Results of a calculation of mean nearest-neighbour distance and density for crystals that contain lead

The table below lists the mean nearest-neighbour distance and density of 11 crystals that contain lead, all of which were calculated with CHGNet 0.3.0 in the chgnet package.

| crystal | mean nearest-neighbour distance (Å) | density (g/cm³) |
|---|---|---|
| Cs2SnPbBr6 (P4/mmm) | 3.201 | 4.16 |
| CsPbF3 (cubic perovskite) | 2.659 | 5.56 |
| CdPbS2 (P4/mmm) | 2.899 | 6.50 |
| PbClF (P4/nmm) | 2.765 | 6.91 |
| Ti4ZnPbN2 (P-6m2) | 2.311 | 7.09 |
| BaTiSnPbO6 (P4_2/mmc) | 2.177 | 7.43 |
| PbZrO3 (P4mm) | 2.155 | 7.51 |
| Pb2TeSe (Pmc2_1) | 2.955 | 7.59 |
| TiRu2PbO6 (R3) | 2.056 | 7.60 |
| PbZrO3 (I4/mcm) | 2.229 | 7.90 |
| PbTiO3 (cubic perovskite) | 2.152 | 8.01 |

- Of all the crystals listed, PbTiO3 shows the highest density (8.01 g/cm³) and Cs2SnPbBr6 the lowest (4.16 g/cm³).
- Crystals with a higher density tend to have a smaller mean nearest-neighbour distance, although the trend is not strict.
- An exception to the trend appears when Pb2TeSe is compared with CsPbF3. The density of Pb2TeSe, 7.59 g/cm³, is higher than that of CsPbF3, 5.56 g/cm³, and still its mean nearest-neighbour distance is larger, 2.955 Å against 2.659 Å.
- Although the density is almost identical for Pb2TeSe (7.59 g/cm³) and TiRu2PbO6 (7.60 g/cm³), their mean nearest-neighbour distance differs markedly, at 2.955 Å against 2.056 Å.